Using VASP 6.6.1, PBEsol calculations were carried out for 10 crystals of space group I422 that contain copper. The table holds their calculated lattice parameter c and volume per atom.

```
crystal    c (Å)  volume per atom (Å³)
CuPt4Ir    4.845                 14.98
Al4CuIr    4.958                 15.01
Al4CuRh    4.996                 14.88
Al4CuAu    5.047                 15.87
Al4CuRu    5.113                 15.06
In4NiCu    5.282                 18.50
In4CuAg    5.347                 20.48
Cd4CuRh    5.356                 18.43
Na4MgCu    5.369                 27.62
NaCuB2Te4  5.987                 21.36
```

The largest lattice parameter c in the table belonged to NaCuB2Te4 (5.987 Å), the smallest to CuPt4Ir (4.845 Å). Crystals with a larger lattice parameter c mostly had a larger volume per atom as well.

Against this, Al4CuRh had a larger lattice parameter c than CuPt4Ir (4.996 Å and 4.845 Å), while its volume per atom was smaller (14.88 Å³ and 14.98 Å³). Averaged over the 4 crystals that contain aluminium, the lattice parameter c was 5.029 Å, against 5.364 Å for the rest.